**Bulk modulus, density of states near the Fermi level, density and volume per atom across crystals of two elements**

The table below lists the bulk modulus, density of states near the Fermi level, density and volume per atom of 9 crystals of two elements, calculated with PBEsol in VASP 6.6.1.

| crystal | structure | bulk modulus (GPa) | DOS within 0.2 eV of the Fermi level (states/eV per atom) | density (g/cm³) | volume per atom (Å³) |
|---|---|---|---|---|---|
| SbI | NiAs type | 48 | 0.54 | 7.0 | 29.47 |
| PtSb | NiAs type | 142 | 0.45 | 12.8 | 20.56 |
| TaS4 | P4/mcc | 76 | 0.22 | 5.6 | 18.19 |
| Al2Ir | P4/mmm | 156 | 0.32 | 8.1 | 16.87 |
| NbW3 | P4/mmm | 289 | 0.38 | 16.7 | 16.06 |
| Pd8Mo | I4/mmm | 218 | 0.88 | 12.0 | 14.52 |
| V3S2 | R32 | 167 | 1.16 | 5.2 | 13.84 |
| IrRu2 | CdI2 type | 362 | 0.89 | 16.1 | 13.60 |
| EuB6 | Pm-3m | 160 | 0.86 | 5.1 | 10.04 |

The volume per atom ranges from 10.04 Å³ for EuB6 up to 29.47 Å³ for SbI. A larger volume per atom tends to come with a lower bulk modulus in this table. NbW3 does not fit this tendency. Its volume per atom is larger than that of EuB6 (16.06 Å³ against 10.04 Å³), yet its bulk modulus is higher (289 GPa against 160 GPa). Although the volume per atom is almost the same for V3S2 and IrRu2, at 13.84 Å³ and 13.60 Å³, the bulk modulus differs clearly: 167 GPa against 362 GPa.